Below are 13 crystals with the bcc structure with their mean nearest-neighbour distance and density. All values are calculated: PET-OMat-S, run in UPET.

| crystal | mean nearest-neighbour distance (Å) | density (g/cm³) |
|---|---|---|
| Be | 2.166 | 1.91 |
| V | 2.594 | 6.30 |
| Pt | 2.737 | 20.53 |
| Al | 2.812 | 2.62 |
| Ti | 2.819 | 4.61 |
| Ta | 2.873 | 16.46 |
| Zr | 3.093 | 6.65 |
| In | 3.300 | 6.89 |
| Sn | 3.301 | 7.12 |
| Gd | 3.499 | 7.92 |
| Na | 3.634 | 1.03 |
| La | 3.685 | 5.99 |
| Sr | 4.119 | 2.71 |

In this table the mean nearest-neighbour distance does not follow the density in any clear way. The mean nearest-neighbour distance is largest for Sr, with 4.119 Å, and smallest for Be, with 2.166 Å.